# Record of minimum optical phonon frequency and longitudinal speed of sound for crystals that contain sulfur

For 17 crystals that contain sulfur, the minimum optical phonon frequency and longitudinal speed of sound were calculated with SevenNet-0 using SevenNet 0.13.0. The results are tabulated below.

\begin{tabular}{lrr}
\hline
crystal & min. optical phonon at Γ (cm⁻¹) & longitudinal speed of sound (km/s) \\
\hline
ScGa2InS6 (R3) & 57.01 & 5.1 \\
La2CdS4 (spinel) & 41.92 & 4.2 \\
CdCu3S4 (P3m1) & 18.36 & 4.4 \\
LiGaSeS (I2\_12\_12\_1) & 81.17 & 4.1 \\
LaTiSO2 (P4/mmm) & -154.76 & 6.3 \\
Mg5HgSe2S4 (P3m1) & 23.42 & 4.5 \\
Li6Hf2S7 (C2/c) & 47.18 & 4.6 \\
MoSnS4 (Imma) & -60.73 & 3.3 \\
Ta4S5O5 (P-1) & -109.62 & 3.5 \\
Si2GeSn3S12 (P1) & 40.61 & 3.4 \\
Zn3TeS2 (P3m1) & 47.18 & 4.3 \\
Ni3SO6 (R3) & 151.52 & 7.0 \\
Mn3TeS2 (P3m1) & 46.48 & 4.4 \\
ZnCd2HgS4 (P3m1) & 27.46 & 3.8 \\
ZnS (wurtzite) & 79.35 & 5.3 \\
TiCdSO2 (P4/mmm) & -221.28 & 7.0 \\
Rb4Ni3Pd3S8 (C2) & 13.63 & 2.7 \\
\hline
\end{tabular}

At the top of the range for minimum optical phonon frequency stood Ni3SO6 with 151.52 cm⁻¹, and at the bottom stood TiCdSO2 with -221.28 cm⁻¹. The longitudinal speed of sound and the minimum optical phonon frequency did not follow each other in any clear way here. For the 4 crystals that contain oxygen, the mean minimum optical phonon frequency came to -83.53 cm⁻¹. For the remaining crystals it came to 35.62 cm⁻¹. Imaginary phonon frequencies were entered in the table as negative numbers. Any such entry showed that the structure was not stable in this form.